# Poisson's ratio and volume per atom of elemental crystals

For 9 elemental crystals, the following table gives the Poisson's ratio and volume per atom as calculated with vdW-DF-cx in SIESTA 5.4.2.

```
crystal  structure  Poisson's ratio  volume per atom (Å³)
In             bcc            0.464                 26.81
Se          P3_121            0.246                 24.25
Ge        P6_3/mmc            0.233                 23.85
Ge        P4_32_12            0.192                 21.43
Ta             bcc            0.361                 17.80
Au             bcc            0.431                 17.51
Si           Pm-3m            0.360                 16.41
Pt             fcc            0.405                 15.20
Pd             fcc            0.385                 14.60
```

Knowing the Poisson's ratio of a crystal here tells you little about its volume per atom. Of all the crystals in the table, In has the highest Poisson's ratio at 0.464, while Ge (P4_32_12) has the lowest Poisson's ratio at 0.192.